The table below gives the work function and density of states near the Fermi level of 11 films with (0001) faces. I calculated all values with PBE in Quantum ESPRESSO 7.5. All structures had first been relaxed using PBEsol.

| crystal | crystal structure | film | work function (eV) | DOS within 0.2 eV of the Fermi level (states/eV per atom) |
|---|---|---|---|---|
| MgCd3(0001) | – | 10 Å, Mg at the surface | 3.977 | 0.4 |
| In3Ni2(0001) | – | 10 Å, In at the surface | 4.044 | 0.5 |
| W4Mo(0001) | R-3m | 18.2 Å | 4.122 | 0.5 |
| TaSi2(0001) | – | 9 Å, Ta at the surface | 4.172 | 0.7 |
| Sb(0001) | – | 15 Å, Sb at the surface | 4.179 | 0.1 |
| Ti(0001) | hcp | 4.6 Å | 4.264 | 2.0 |
| Pt2Si3(0001) | P6_3/mmc | 12.0 Å | 4.293 | 0.3 |
| NbCrSi4(0001) | – | 9 Å, Cr at the surface | 4.469 | 0.6 |
| Cu2Ag3(0001) | – | 12 Å, Cu at the surface | 4.502 | 0.3 |
| In2Ni2Au(0001) | – | 10 Å, Au at the surface | 4.631 | 0.5 |
| Ni3S2(0001) | R32 | 14.0 Å | 5.249 | 0.7 |

Of the crystals in the table, Ni3S2(0001) has the largest work function (5.249 eV) and MgCd3(0001) the smallest (3.977 eV). Across this set, the density of states near the Fermi level gives no reliable indication of the work function. Taking the 3 crystals that contain nickel as a group, I obtain a mean work function of 4.641 eV, against 4.247 eV for all other entries.